## Calculated lattice parameter c, mean nearest-neighbour distance and density of crystals of space group Pmm2

For 9 crystals of space group Pmm2, the lattice parameter c, mean nearest-neighbour distance and density were calculated with PBEsol+D3(BJ) using VASP 6.6.1, and the results are collected in the following table. No calculation is needed for the mean atomic mass, which is given by the formula.

| crystal | c (Å) | mean atomic mass (u) | mean nearest-neighbour distance (Å) | density (g/cm³) |
|---|---|---|---|---|
| GaInSbAs | 6.0581 | 95 | 2.5528 | 5.8 |
| GaInSbP | 5.9728 | 84 | 2.4908 | 5.4 |
| Ge7Pb | 7.1437 | 89 | 2.4773 | 6.1 |
| Ge7Sn | 7.0513 | 78 | 2.4674 | 5.5 |
| SiGe7 | 6.8586 | 67 | 2.4124 | 5.0 |
| Al4As3P | 5.5687 | 45 | 2.3965 | 3.5 |
| InCuSeS | 5.5479 | 72 | 2.3434 | 5.5 |
| AlBSbAs | 5.6274 | 59 | 2.2645 | 4.9 |
| GaInSbN | 5.8823 | 80 | 2.1907 | 6.6 |

Of all the entries, GaInSbAs reaches the largest mean nearest-neighbour distance and GaInSbN the smallest mean nearest-neighbour distance, at 2.5528 Å and 2.1907 Å respectively. Where the mean nearest-neighbour distance is larger, the mean atomic mass is mostly higher too. For SiGe7 and GaInSbN the tendency does not hold. With 2.4124 Å, the mean nearest-neighbour distance of SiGe7 is larger than the 2.1907 Å of GaInSbN, yet its mean atomic mass, 67 u, is lower than 80 u.